What follows is a table of 8 point defects in crystals that contain chromium together with their maximum shift of a host atom and outward shift of the neighbours, each value calculated with SevenNet-0 in SevenNet.

```
crystal     crystal structure                                                      defect  max. shift of a host atom (Å)  mean outward shift of neighbours (Å)
Li3CrO4                Pmn2_1                   O vacancy (site 3 of 3), cell of 31 atoms                          0.566                                  0.20
TaCr3Ag2S8               R-3m  Ag-on-S antisite (next to 1 Ag and 3 Cr), cell of 28 atoms                          0.551                                  0.25
CrSi2                  P6_422                         Si-on-Cr antisite, cell of 27 atoms                          0.352                                  0.08
TiCrCN                    R3m                                 C vacancy, cell of 27 atoms                          0.242                                  0.18
ZrHfCrN3                 P3m1         N vacancy (next to 3 Cr and 3 Hf), cell of 35 atoms                          0.199                                 -0.08
CrSi                    P2_13                         Si-on-Cr antisite, cell of 32 atoms                          0.184                                  0.03
NbCr2MoN2                P4mm           Nb-on-Cr antisite (site 2 of 2), cell of 24 atoms                          0.139                                  0.00
CrMo3N4                 P-6m2           Cr-on-Mo antisite (site 1 of 2), cell of 32 atoms                          0.068                                 -0.03
```

The largest maximum shift of a host atom in this set belongs to the O vacancy in Li3CrO4 (0.566 Å), and the smallest maximum shift of a host atom belongs to the Cr-on-Mo antisite in CrMo3N4 (0.068 Å). As a broad tendency, the crystals with a larger outward shift of the neighbours are also the ones with a larger maximum shift of a host atom, though not in every case. One exception is the Nb-on-Cr antisite in NbCr2MoN2 compared with the N vacancy in ZrHfCrN3. Although the outward shift of the neighbours of the Nb-on-Cr antisite in NbCr2MoN2 is larger, at 0.00 Å against -0.08 Å, its maximum shift of a host atom of 0.139 Å is smaller than the 0.199 Å of the N vacancy in ZrHfCrN3. Averaged over the 4 crystals that contain nitrogen, the maximum shift of a host atom is 0.162 Å. For the rest of the table the mean is 0.413 Å.